## Status of the elastic constant C13 and elastic constant C33 calculations for crystals of space group P-6m2

So far I have finished 11 crystals of space group P-6m2. The table shows their elastic constant C13 and elastic constant C33, all calculated with PET-MAD-S 1.6 in UPET.

| crystal | C13 (GPa) | C33 (GPa) |
|---|---|---|
| TaNbCN | 124 | 623.3 |
| TaNb3N4 | 74 | 591.2 |
| ZrTaN2 | 94 | 519.2 |
| ZrNbRuC | 147 | 389.7 |
| Ta4NbP5 | 124 | 367.2 |
| Y2Nb2SeSN4 | 95 | 246.2 |
| SnPbBi2 | 10 | 93.8 |
| BaAlGe | 25 | 85.4 |
| BaLu2Ti | 17 | 79.4 |
| BaAlPb | 18 | 58.3 |
| BaAlSn | 23 | 56.5 |

I find the highest elastic constant C13 for ZrNbRuC, at 147 GPa, and the lowest elastic constant C13 for SnPbBi2, at 10 GPa. As far as I can see, the elastic constant C33 tends to follow the elastic constant C13: where the elastic constant C13 is higher, the elastic constant C33 is usually higher too. The trend does not hold for Ta4NbP5 and TaNb3N4. Although the elastic constant C13 of Ta4NbP5 is higher (124 GPa compared with 74 GPa), its elastic constant C33 of 367.2 GPa is lower than the 591.2 GPa of TaNb3N4. I also found BaAlSn and SnPbBi2 to go against the trend. The elastic constant C13 of BaAlSn is higher, at 23 GPa compared with 10 GPa for SnPbBi2, but its elastic constant C33 is lower, at 56.5 GPa against 93.8 GPa. I split the table: the mean elastic constant C13 is 113 GPa for the 5 crystals that contain niobium and 31 GPa for the remaining ones.